# Formation energy and mean nearest-neighbour distance of crystals of two elements

The following table gathers the formation energy and mean nearest-neighbour distance of 10 crystals of two elements. All values come from calculations with PET-MAD-S 1.6, carried out in UPET 0.3.1.

| crystal | structure | formation energy (eV/atom) | mean nearest-neighbour distance (Å) |
|---|---|---|---|
| SnC5 | P3m1 | 1.220 | 1.66 |
| AgSn | R-3m | 0.130 | 2.96 |
| TiTa | WC type | 0.123 | 2.93 |
| Al2Ga | Cmcm | 0.058 | 2.81 |
| Mg3Al | P6_3/mmc | -0.006 | 3.03 |
| NbW | P2_1/m | -0.038 | 2.77 |
| WB2 | P6/mmm | -0.069 | 1.97 |
| Mg3Bi | Cu3Au type | -0.121 | 3.23 |
| InP3 | R-3m | -0.131 | 2.32 |
| Cu2Pt | C2/m | -0.153 | 2.54 |

The formation energy does not appear to follow the mean nearest-neighbour distance in any clear way across this table.